This table gives calculated values of volume per atom and density for 17 crystals of two elements. The calculations were done with PBEsol in SIESTA. The mean atomic mass is fixed by the formula alone, so it does not depend on the calculations.

```
crystal   structure  mean atomic mass (u)  volume per atom (Å³)  density (g/cm³)
CaLi3    Cu3Au type                 15.22                 26.27              1.0
Rb3As      P6_3/mmc                 82.83                 41.52              3.3
MgTe            R3m                 75.95                 33.57              3.8
Ge2Sn         P-3m1                 87.99                 27.31              5.3
AlGa3    Cu3Au type                 59.04                 17.43              5.6
Sr2Bi        I4/mmm                128.07                 37.75              5.6
ZnTe         P6_422                 96.49                 25.99              6.2
TiSe      NiAs type                 63.42                 16.85              6.3
AlAg         P4/nmm                 67.43                 16.32              6.9
TlBr      CsCl type                142.14                 30.17              7.8
InNi         P6/mmm                 86.76                 17.01              8.5
InPb3         Fm-3m                184.10                 29.79             10.3
Lu2O3         P-3m1                 79.59                 12.57             10.5
TaSi           Cmmm                104.52                 15.41             11.3
NiPd3    Cu3Au type                 94.49                 13.62             11.5
Ru3Mo          Imm2                 99.79                 13.85             12.0
HfAu2        I4/mmm                190.81                 17.93             17.7
```

Broadly speaking, where the volume per atom is larger, the density is lower. Not every pair follows this. The density of InPb3 (10.3 g/cm³) is higher than that of AlGa3 (5.6 g/cm³), even though InPb3 has a larger volume per atom, 29.79 Å³ against 17.43 Å³. Although the atoms in InPb3 take up more room than those in AlGa3, InPb3 is denser. This is because its mean atomic mass is 184.10 u, compared with 59.04 u for AlGa3, and density is simply mean atomic mass over volume per atom. Of the crystals in the table, HfAu2 has the highest density, at 17.7 g/cm³, and CaLi3 has the lowest, at 1.0 g/cm³.